Silicon vacancies and their defect formation energy, outward shift of the neighbours and maximum shift of a host atom

We tabulate the defect formation energy, outward shift of the neighbours and maximum shift of a host atom for 11 silicon vacancies. Every entry was calculated. The method is PET-OMat-S, and the program is UPET.

<table>
<tr><th>crystal</th><th>crystal structure</th><th>defect</th><th>defect formation energy (eV)</th><th>mean outward shift of neighbours (Å)</th><th>max. shift of a host atom (Å)</th></tr>
<tr><td>Ta5Si3</td><td>P6_3/mcm</td><td>Si vacancy, cell of 31 atoms</td><td>1.9</td><td>-0.03</td><td>0.105</td></tr>
<tr><td>CeIr2Si2</td><td>P4/nmm</td><td>Si vacancy (5-fold site), cell of 29 atoms</td><td>3.7</td><td>-0.02</td><td>0.106</td></tr>
<tr><td>W2MoSi6</td><td>C2/m</td><td>Si vacancy (next to 3 Mo, 5 Si and 2 W), cell of 26 atoms</td><td>2.2</td><td>0.00</td><td>0.110</td></tr>
<tr><td>CaSi2</td><td>R-3m</td><td>Si vacancy (site 2 of 2), cell of 23 atoms</td><td>1.6</td><td>0.05</td><td>0.113</td></tr>
<tr><td>SiC</td><td>P6_3mc</td><td>Si vacancy (site 2 of 3), cell of 47 atoms</td><td>7.0</td><td>0.20</td><td>0.204</td></tr>
<tr><td>SiGeO4</td><td>Pmmm</td><td>Si vacancy (site 1 of 2), cell of 35 atoms</td><td>13.6</td><td>0.15</td><td>0.213</td></tr>
<tr><td>Si3Ge</td><td>Cm</td><td>Si vacancy (site 4 of 9), cell of 23 atoms</td><td>2.6</td><td>-0.12</td><td>0.315</td></tr>
<tr><td>SrSi2</td><td>Pnma</td><td>Si vacancy (site 2 of 3), cell of 23 atoms</td><td>1.1</td><td>0.05</td><td>0.325</td></tr>
<tr><td>Si8Ge3C5</td><td>P-4</td><td>Si vacancy (4-fold site), cell of 31 atoms</td><td>2.2</td><td>0.37</td><td>0.516</td></tr>
<tr><td>ScInSi2O7</td><td>C2</td><td>Si vacancy, cell of 32 atoms</td><td>14.6</td><td>0.33</td><td>1.124</td></tr>
<tr><td>Si8Ge3Sn</td><td>P3m1</td><td>Si vacancy (site 3 of 8), cell of 35 atoms</td><td>1.3</td><td>-0.47</td><td>2.022</td></tr>
</table>

In this table, the maximum shift of a host atom and the outward shift of the neighbours show no clear relation. Of all crystals here, the Si vacancy in Si8Ge3Sn has the largest maximum shift of a host atom. Its value is 2.022 Å. The smallest maximum shift of a host atom is that of the Si vacancy in Ta5Si3, at 0.105 Å.